The numbers below are calculated, not measured: volume per atom and density for 12 crystals of space group F222 that contain silicon, obtained with PET-OMAD-S in UPET.

| crystal | volume per atom (Å³) | density (g/cm³) |
|---|---|---|
| TiWSi4 | 13.5 | 7.046 |
| HfTiSi2Ge2 | 15.7 | 7.557 |
| HfTaSi4 | 15.0 | 8.703 |
| TaNbSi4 | 14.4 | 7.436 |
| ZrHfSi4 | 16.0 | 6.603 |
| TaWSi2Ge2 | 14.6 | 10.735 |
| ZrTiSi4 | 15.1 | 4.613 |
| HfNbSi4 | 15.1 | 7.050 |
| TiVSi4 | 13.1 | 4.453 |
| ZrVSi4 | 14.4 | 4.891 |
| ZrTaSi4 | 15.2 | 7.011 |
| ZrTiSi2Ge2 | 15.9 | 5.941 |

The highest density in the table belongs to TaWSi2Ge2 (10.735 g/cm³). The lowest belongs to TiVSi4 (4.453 g/cm³). There is no clear trend linking volume per atom and density among the entries here. Remember that density is set by mass and volume alone. Dividing the mean atomic mass (u) by the volume per atom (Å³) and multiplying by 1.6605 gives the density in g/cm³.